**Distance to the site's neighbours and change in volume per atom calculated for point defects in crystals that contain nitrogen**

Here the distance to the site's neighbours and change in volume per atom of 18 point defects in crystals that contain nitrogen are shown. Each value was calculated in MACE 0.3.16, with MACE-MPA-0 as the method.

```
crystal,crystal structure,defect,mean distance to neighbours (Å),change in volume (%)
Si2GeN4,Cc,"B-doped, cell of 28 atoms",1.620,-2.9
MoN,P6_3mc,4.17% Sn,2.212,1.4
GeN2,Pa-3,"O-doped, cell of 24 atoms",1.951,1.5
Ca2ZnN2,I4/mmm,"Cu-doped, cell of 25 atoms",1.847,-0.3
YAlInN3,P3m1,"O-doped, cell of 24 atoms",2.345,0.5
MgSiN2,Pna2_1,12.5% B,1.634,-2.4
Ge2SiN4,I-42d,"Sb-doped, cell of 28 atoms",2.024,3.3
TiWCN,P3m1,11.1% Ta,2.203,0.7
W4Mo3N7,P-6m2,11.1% Nb,2.217,0.5
AlN,wurtzite,"Sn-doped, cell of 36 atoms",2.079,3.4
Y3Sc5N8,Cmm2,12.5% C,2.384,1.7
Hf4Nb2CN5,P-3m1,5% O,2.323,0.1
ZrHf3C2N2,P4mm,"P-doped, cell of 32 atoms",2.438,2.2
Sc3In2N5,C2/m,"Ti-doped, cell of 30 atoms",2.197,-2.1
Ti2CN,P4/mmm,"B-doped, cell of 32 atoms",2.187,0.7
Zr2HfN3,I4/mmm,16.7% C,2.287,0.6
KAuC2N2,R-3,"Sr-doped, cell of 36 atoms",2.645,-1.0
Zr2N,P4_2/mnm,"C-doped, cell of 24 atoms",2.297,0.6
```

The distance to the site's neighbours ranges from 1.620 Å for B-doped Si2GeN4 to 2.645 Å for Sr-doped KAuC2N2. No clear relation between distance to the site's neighbours and change in volume per atom can be seen in this table. The distance to the site's neighbours of W4Mo3N7 with 11.1% Nb (2.217 Å) is close to that of Ti-doped Sc3In2N5 (2.197 Å). Their change in volume per atom, however, differs clearly, with 0.5 % for W4Mo3N7 with 11.1% Nb against -2.1 % for Ti-doped Sc3In2N5.